# Calculated change in volume per atom and distance to the site's neighbours of gallium-doped crystals

We calculated the change in volume per atom and distance to the site's neighbours of 7 gallium-doped crystals with MACE-MPA-0+D3(BJ), using MACE, and the results are collected in the following table.

| crystal | crystal structure | defect | change in volume (%) | mean distance to neighbours (Å) |
|---|---|---|---|---|
| InAgO2 | R-3m | Ga-doped, cell of 28 atoms | -3.1 | 2.033 |
| CaCdO2 | P4/mmm | Ga-doped, +3.6% biaxial strain in the (001) plane, cell of 32 atoms | -0.7 | 2.141 |
| Si4GeC5 | I-4m2 | Ga-doped, cell of 50 atoms | 0.0 | 2.007 |
| Mg2Zn2SiGeS8 | C2/m | Ga-doped, cell of 56 atoms | 0.0 | 2.464 |
| ZnSiO3 | R32 | Ga-doped, cell of 40 atoms | 1.7 | 1.992 |
| BaSnF4 | P4/nmm | Ga-doped, cell of 24 atoms | 1.9 | 1.949 |
| CsCSN | Pnma | Ga-doped, cell of 32 atoms | 2.2 | 1.769 |

Of all entries, Ga-doped CsCSN shows the largest change in volume per atom, 2.2 %, and Ga-doped InAgO2 the smallest, -3.1 %. The change in volume per atom tends to be smaller where the distance to the site's neighbours is larger, although the trend is not strict. One departure from the trend involves Ga-doped Mg2Zn2SiGeS8 and Ga-doped InAgO2: Ga-doped Mg2Zn2SiGeS8 has the larger distance to the site's neighbours of the two (2.464 Å versus 2.033 Å) but the larger change in volume per atom (0.0 % versus -3.1 %). The 3 crystals that contain oxygen have a mean change in volume per atom of -0.7 %, compared with 1.0 % for the remainder. Comparable values of the distance to the site's neighbours (2.033 Å for Ga-doped InAgO2, 2.007 Å for Ga-doped Si4GeC5) are accompanied by distinctly different values of the change in volume per atom (-3.1 % and 0.0 %).